## Surface energy, ionisation energy and electron affinity of films that contain carbon

We consider 10 films that contain carbon. Their surface energy, ionisation energy and electron affinity were calculated at the PBEsol level with VASP and are listed in the table.

| crystal | crystal structure | film | surface energy (J/m²) | ionisation energy (eV) | electron affinity (eV) |
|---|---|---|---|---|---|
| BC2N(110) | P222_1 | 10.2 Å | 3.4 | 5.514 | 5.24 |
| VAlC2(10-10) | P6_3mc | 8.6 Å | 1.8 | 5.210 | 5.12 |
| Si3Ge2C(100) | Imm2 | 9.0 Å | 1.1 | 4.873 | 4.84 |
| Si5C3(010) | Cm | 6.4 Å | 1.3 | 4.788 | 4.77 |
| Si2GeC(100) | Pmn2_1 | 6.7 Å | 1.3 | 4.889 | 4.55 |
| CO2(001) | P4_12_12 | 4.2 Å | -0.4 | 9.219 | 3.91 |
| Y2MgC2(11-20) | P-6m2 | 7.5 Å | 1.3 | 2.888 | 2.81 |
| Sr2Li2TeC(100) | Pmn2_1 | 8.2 Å | 0.5 | 2.511 | 2.23 |
| SrCO3(001) | Pnma | 4.2 Å | 0.6 | 5.018 | 1.16 |
| KC(100) | Immm | 4.7 Å | 0.3 | 3.624 | 0.78 |

- The surface energy ranges from -0.4 J/m² for CO2(001) to 3.4 J/m² for BC2N(110).
- Crystals with a higher surface energy tend to have a larger electron affinity as well, although the trend is not strict.
- Compared with CO2(001), SrCO3(001) has a higher surface energy (0.6 J/m² versus -0.4 J/m²) but an electron affinity that is smaller (1.16 eV versus 3.91 eV), contrary to the general tendency.